### Crystals that contain strontium, calculated effective hole mass and minimum direct gap

For 16 crystals that contain strontium, VASP calculations at the PBEsol level give the effective hole mass and minimum direct gap shown below. Mean atomic masses are fixed by the formulas and need no calculation.

```
crystal               mean atomic mass (u)  hole mass (mₑ)  minimum direct gap (eV)
Sr3Sn2O7 (I4/mmm)                     51.0             1.3                     2.63
Sr3ZnHF7 (Amm2)                       38.5             2.2                     2.81
SrAlSiH (P3m1)                        35.9             0.5                     1.30
Sr3Hf2O7 (I4/mmm)                     61.0             1.3                     3.78
NaSrP (P4/nmm)                        47.2             0.2                     0.30
Sr3PbO4 (Pm-3m)                       66.8             0.2                     1.49
SrHf2PbSe6 (Amm2)                    112.6             0.3                     0.44
SrGaSnH (P3m1)                        69.3             0.1                     0.59
SrH2 (Pnma)                           29.9             2.4                     3.65
BaSrI2F2 (R-3m)                       86.1             0.7                     2.54
SrPbNF (R3m)                          82.0             1.8                     1.49
SrLi4Se2Br2 (P4/mmm)                  48.1             0.8                     2.56
Sr2ScNbO6 (I4/m)                      40.9             2.2                     3.09
SrZr3Pb2O9 (Amm2)                     61.3             1.7                     3.34
Sr3SeS2 (P-3m1)                       67.7             0.5                     2.61
SrZr2PbO6 (R3m)                       57.3             1.5                     3.70
```

The minimum direct gap is mostly larger where the effective hole mass is larger. Sr3ZnHF7 and Sr3Hf2O7 break the pattern. The effective hole mass of Sr3ZnHF7 is larger (2.2 mₑ against 1.3 mₑ), but its minimum direct gap is smaller (2.81 eV against 3.78 eV). Minimum direct gap ranges from 0.30 eV for NaSrP to 3.78 eV for Sr3Hf2O7.